Results for crystals of space group P-43m: maximum zone-centre phonon frequency without LO shift, elastic constant C44, elastic constant C12 and elastic constant C11

Calculations with PET-OMat-S in UPET 0.3.1 yield the maximum zone-centre phonon frequency without LO shift, elastic constant C44, elastic constant C12 and elastic constant C11 of 15 crystals of space group P-43m, which the table collects.

```
crystal      max. phonon at Γ, no LO shift (cm⁻¹)  C44 (GPa)  C12 (GPa)  C11 (GPa)
B4PN3                                     1127.09      283.6      143.5     556.22
Co4OsN4                                    688.22       51.0      158.0     421.65
Ge3C5                                      839.27      216.2      103.3     397.85
Nb4Co4SiGe3                                334.11       88.9      116.1     310.38
Si5C3                                      682.29      149.2       96.5     282.99
GaB3P4                                     697.00      113.4       76.2     231.44
Ti3SiC4                                    679.52       57.2      141.2     205.60
Sc3GaN4                                    616.45       68.5      122.3     186.82
Zn3BeS4                                    481.63       52.1       56.9     108.57
TiSi3Ge4                                   354.34       29.2       50.9      87.91
Mg3Cu3Sb4                                  229.29        6.9       45.0      62.40
Na3CaYS4                                   311.07       14.4       29.0      56.75
GaIn3Sb4                                   179.09       25.1       29.0      52.30
Na3YZnSe4                                  250.98        0.2       28.1      40.61
Na2Cd3Te4                                  212.32        6.0       21.8      34.30
```

A higher maximum zone-centre phonon frequency without LO shift is, for the most part, accompanied by a higher elastic constant C11. The tendency does not hold for Ti3SiC4 and Nb4Co4SiGe3. Although Ti3SiC4 has a higher maximum zone-centre phonon frequency without LO shift (679.52 cm⁻¹, compared with 334.11 cm⁻¹), its elastic constant C11 is lower: 205.60 GPa against 310.38 GPa. Although the maximum zone-centre phonon frequency without LO shift of Co4OsN4 (688.22 cm⁻¹) is close to that of Ti3SiC4 (679.52 cm⁻¹), their elastic constants C11 differ clearly, at 421.65 GPa and 205.60 GPa. With 1127.09 cm⁻¹, B4PN3 has the highest maximum zone-centre phonon frequency without LO shift of all, while the maximum zone-centre phonon frequency without LO shift of GaIn3Sb4, 179.09 cm⁻¹, is the lowest in the table.

These calculations leave open whether all the crystals can be made, and a number of them exist only on paper.